For 7 crystals with the zinc-blende structure that contain oxygen we calculated the mean nearest-neighbour distance and density with PBEsol in VASP. The values are set out in the following table. Mean atomic masses are taken from the formulae rather than from the calculations.

```
crystal  mean nearest-neighbour distance (Å)  density (g/cm³)  mean atomic mass (u)
BaO                                     2.54            5.063                  76.7
GdO                                     2.30            7.677                  86.6
HgO                                     2.26           10.140                 108.3
CdO                                     2.20            6.530                  64.2
AgO                                     2.14            6.795                  61.9
ZnO                                     1.97            5.704                  40.7
BeO                                     1.65            3.019                  12.5
```

BaO shows the largest mean nearest-neighbour distance in the table, at 2.54 Å, whilst BeO shows the smallest, at 1.65 Å. On the whole, crystals with a higher mean atomic mass also have a larger mean nearest-neighbour distance. This does not hold for every pair. HgO has the higher mean atomic mass (108.3 u against 76.7 u for BaO), yet its mean nearest-neighbour distance is smaller: 2.26 Å against 2.54 Å. Where a single element is exchanged for its heavier group neighbour, the mean nearest-neighbour distance goes up at each step (ZnO 1.97 Å, CdO 2.20 Å, HgO 2.26 Å).